The table below holds calculated values of elastic constant C13 and electronic permittivity for 16 crystals that contain sulfur. All of them come from PBE runs in VASP.

| crystal | C13 (GPa) | electronic relative permittivity |
|---|---|---|
| SrLi4S2Br2 (P4/mmm) | 15 | 3.4 |
| KLi2PS4 (I-42m) | 18 | 4.0 |
| Mg3Se2S (P3m1) | 31 | 4.4 |
| BaSrSO (R3m) | 34 | 4.6 |
| Mg3TeSeS (P3m1) | 28 | 4.8 |
| Mg4Te2SeS (P3m1) | 29 | 5.0 |
| SrMgS2 (R-3m) | 36 | 5.2 |
| CaZnCdS3 (P3m1) | 35 | 5.2 |
| MgZnCd2S4 (I-4) | 50 | 5.4 |
| BaMgS2 (R-3m) | 35 | 5.6 |
| Zn6BeCdS8 (P-42m) | 56 | 5.9 |
| Al2CuAgS4 (I-4) | 61 | 6.3 |
| Zn2SeS (P3m1) | 35 | 6.5 |
| Zn2SeS (P-4m2) | 51 | 6.6 |
| Y2Te2S (P-6m2) | 12 | 7.3 |
| HfTl2As2S6 (P-3) | 14 | 8.0 |

HfTl2As2S6 has the highest electronic permittivity in the table, 8.0, and SrLi4S2Br2 the lowest, 3.4. Sorting by the electronic permittivity leaves the elastic constant C13 without any clear pattern. We split the table: the 3 crystals that contain strontium average 4.4 in electronic permittivity, the others 5.8.